Results for crystals of space group Pm: formation energy and minimum direct gap

Using Quantum ESPRESSO, PBEsol calculations were carried out for 14 crystals of space group Pm. The table holds their calculated formation energy and minimum direct gap. No calculation was needed for the mean atomic mass, which followed from the formula.

```
crystal,formation energy (eV/atom),mean atomic mass (u),minimum direct gap (eV)
ZnCd4HgTe6,-0.32,123,0.371
CsRbGe2I6,-0.98,113,2.270
AlIn3As3P,-0.26,78,0.294
YAlGa2As4,-0.40,69,0.350
AlGaIn6P8,-0.25,65,0.726
Mg4Te2SeS,-1.03,58,1.553
Al5GaAs6,-0.41,55,1.325
NaAuH2S2,-0.33,48,1.038
Sr2SeSO6,-2.12,38,3.700
Ge2SeSO6,-1.02,35,2.697
Al5GaP6,-0.55,33,1.455
ZnBe2CdO4,-1.88,32,1.436
RbNaH2O2,-1.30,24,2.574
B8PN7,-0.99,13,0.280
```

Of all entries, Sr2SeSO6 gave the largest minimum direct gap (3.700 eV) and B8PN7 the smallest (0.280 eV). Where the formation energy was higher, the minimum direct gap was usually smaller. An exception appeared between NaAuH2S2 and B8PN7. The formation energy was -0.33 eV/atom for NaAuH2S2 and -0.99 eV/atom for B8PN7, but the minimum direct gap was 1.038 eV and 0.280 eV, so the minimum direct gap of NaAuH2S2 was larger. The comparison of CsRbGe2I6 with ZnBe2CdO4 also went against the tendency: with the higher formation energy of the two (-0.98 eV/atom against -1.88 eV/atom), CsRbGe2I6 still had the larger minimum direct gap (2.270 eV against 1.436 eV). With an almost equal formation energy, at -0.98 eV/atom and -0.99 eV/atom, CsRbGe2I6 and B8PN7 still differed in the minimum direct gap, at 2.270 eV and 0.280 eV.

Not all of these crystals are necessarily obtainable in practice, and some are purely hypothetical. Calculations of this kind did not settle that question.